Calculated surface energy and work function for films that contain boron

Calculated surface energy and work function for 6 films that contain boron (PBEsol, Quantum ESPRESSO 7.5).

```
crystal       crystal structure    film  surface energy (J/m²)  work function (eV)
SrB6(311)                 Pm-3m   3.8 Å                    2.3               3.836
Ti2BC(100)               P2_1/m  13.1 Å                    1.8               3.217
MoB(110)               I4_1/amd   4.4 Å                    3.1               4.822
OsB2(100)                  Pmmn   4.3 Å                    3.1               5.067
RhB(10-10)            NiAs type   5.8 Å                    2.8               4.504
Ru2B3(10-10)           P6_3/mmc  10.0 Å                    2.9               5.113
```

Ru2B3(10-10) has the largest work function, at 5.113 eV. Ti2BC(100) has the smallest, at 3.217 eV. The work function broadly follows the surface energy: a higher surface energy usually comes with a larger work function. Against the trend, MoB(110) has a work function of 4.822 eV, smaller than the 5.113 eV of Ru2B3(10-10), even though its surface energy of 3.1 J/m² is higher than the 2.9 J/m² of Ru2B3(10-10).